Calculations with PBE, run in GPAW, provide the formation energies of the 10 crystals of space group Pmmn in the table below. The formula alone fixes the mean atomic mass, so this column does not depend on the calculations.

\begin{tabular}{lrr}
\hline
crystal & formation energy (eV/atom) & mean atomic mass (u) \\
\hline
Nb2O5 & -2.7027 & 38.0 \\
Zr2SiC & -0.6981 & 55.6 \\
Hf2SiC & -0.6503 & 99.3 \\
Ti2SiC & -0.5825 & 34.0 \\
TiNi2Ge & -0.5070 & 59.5 \\
CoNiSi4 & -0.4378 & 38.3 \\
OsB2 & -0.2124 & 70.6 \\
CrNi3 & -0.0060 & 57.0 \\
MgZn & -0.0056 & 44.8 \\
MnFeCoNi & 0.0686 & 57.1 \\
\hline
\end{tabular}

Knowing the formation energy of a crystal in this table tells us little about its mean atomic mass. Of all entries, MnFeCoNi has the highest formation energy, at 0.0686 eV/atom, and Nb2O5 the lowest formation energy, at -2.7027 eV/atom.